Gap between filled and empty levels and maximum atomic spin moment of point defects in crystals that contain oxygen, as calculated

The table below lists 7 point defects in crystals that contain oxygen with their gap between filled and empty levels and maximum atomic spin moment. All of these values come from HSE06@PBE calculations run in GPAW. Before any of this, the structures had already been relaxed with PBEsol.

| crystal | crystal structure | defect | gap between filled and empty levels (eV) | max. spin moment of an atom (μB) |
|---|---|---|---|---|
| CdSeO3 | Pnma | 25% Sb | 1.048 | 0.207 |
| LiAlO2 | P4_12_12 | Al vacancy, cell of 31 atoms | 1.261 | 0.373 |
| MgSiO3 | C2/m | 25% Sb | 1.443 | 0.228 |
| SiO2 | P2_1 | Sb-doped, cell of 36 atoms | 1.927 | 0.195 |
| CO2 | Ima2 | 12.5% P | 2.426 | 0.356 |
| Ga2O3 | C2/m | 5.56% N | 3.177 | 0.299 |
| LiNO3 | R-3c | N vacancy, cell of 39 atoms | 3.243 | 0.268 |

The maximum atomic spin moment and the gap between filled and empty levels seem unrelated for these crystals, at least in any way the table makes clear. Of all the crystals here, the N vacancy in LiNO3 has the largest gap between filled and empty levels, at 3.243 eV, and CdSeO3 with 25% Sb has the smallest, at 1.048 eV.